Below are 6 films with (0001) faces with their surface energy and density of states near the Fermi level. All values were calculated in FLEUR MaX-R8.1 at the PBEsol level.

| crystal | crystal structure | film | surface energy (J/m²) | DOS within 0.2 eV of the Fermi level (states/eV per atom) |
|---|---|---|---|---|
| Ge(0001) | hcp | 5.0 Å | 0.34 | 0.27 |
| Li(0001) | hcp | 10.0 Å | 0.53 | 0.52 |
| La(0001) | P6_3/mmc | 20.5 Å | 0.76 | 1.46 |
| Lu(0001) | hcp | 13.4 Å | 1.30 | 2.18 |
| Co(0001) | hcp | 11.9 Å | 2.54 | 0.84 |
| Ti(0001) | P6/mmm | 7.5 Å | 2.69 | 1.53 |

- The surface energy broadly follows the density of states near the Fermi level: a higher density of states near the Fermi level usually comes with a higher surface energy.
- Compare La(0001) with Co(0001): La(0001) has the higher density of states near the Fermi level (1.46 states/eV per atom against 0.84 states/eV per atom) but the lower surface energy (0.76 J/m² against 2.54 J/m²).
- Ti(0001) has the highest surface energy, at 2.69 J/m². Ge(0001) has the lowest, at 0.34 J/m².